The following entries cover 8 crystals of two elements. Their formation energy and density are calculated values, obtained with SCAN+rVV10 in VASP 6.6.1.

| crystal | structure | formation energy (eV/atom) | density (g/cm³) |
|---|---|---|---|
| CoGe2 | fluorite | -0.1694 | 7.9 |
| MnAg3 | Cu3Au type | 0.0634 | 9.5 |
| TiN | zinc blende | -1.7233 | 4.3 |
| HfSe2 | Pca2_1 | -1.2861 | 8.3 |
| MnAu3 | Cu3Au type | -0.2235 | 16.2 |
| AgO | P4_2/mmc | -0.2404 | 7.2 |
| Al2Ir | antifluorite | -0.8915 | 8.3 |
| NiO | R-3m | -1.3994 | 6.9 |

On the whole, the density is higher where the formation energy is higher. Compared with HfSe2, AgO has the higher formation energy (-0.2404 eV/atom against -1.2861 eV/atom) and yet the lower density (7.2 g/cm³ against 8.3 g/cm³). The formation energy is highest for MnAg3 and lowest for TiN, the two values being 0.0634 eV/atom and -1.7233 eV/atom.